Calculations with BLYP, run in SIESTA, provide the Poisson's ratio, volume per atom, transverse speed of sound and longitudinal speed of sound of the 14 crystals of two elements in the table below.

| crystal | Poisson's ratio | volume per atom (Å³) | transverse speed of sound (km/s) | longitudinal speed of sound (km/s) |
|---|---|---|---|---|
| NiSi (P2_13) | 0.421 | 12.2 | 2.056 | 5.576 |
| YAu (CsCl type) | 0.344 | 23.7 | 1.713 | 3.514 |
| ZnO (zinc blende) | 0.335 | 12.8 | 3.113 | 6.255 |
| NbN (rock salt) | 0.331 | 11.3 | 3.663 | 7.280 |
| ScF3 (ReO3 type) | 0.324 | 17.0 | 3.850 | 7.545 |
| VIr (P4/mmm) | 0.321 | 14.4 | 2.660 | 5.183 |
| AlNi (CsCl type) | 0.321 | 12.6 | 3.209 | 6.244 |
| CoRu (NiAs type) | 0.294 | 13.1 | 3.226 | 5.976 |
| WO3 (ReO3 type) | 0.274 | 14.5 | 4.216 | 7.561 |
| WO3 (P4/nmm) | 0.254 | 14.8 | 3.514 | 6.121 |
| WO3 (P6/mmm) | 0.238 | 15.7 | 4.203 | 7.173 |
| TiN (rock salt) | 0.229 | 10.0 | 5.794 | 9.770 |
| LiMg (CsCl type) | 0.216 | 20.5 | 3.806 | 6.323 |
| ScN (rock salt) | 0.185 | 11.9 | 5.962 | 9.587 |

In most cases, a crystal with a higher transverse speed of sound shows a lower Poisson's ratio. The tendency does not hold for ScF3 and CoRu. Although ScF3 has a higher transverse speed of sound (3.850 km/s against 3.226 km/s), its Poisson's ratio is higher than that of CoRu (0.324 against 0.294). The 3 crystals that contain nitrogen have a mean Poisson's ratio of 0.248, the others a mean of 0.304. ScF3 and LiMg have nearly the same transverse speed of sound (3.850 km/s and 3.806 km/s) but clearly different Poisson's ratios (0.324 and 0.216).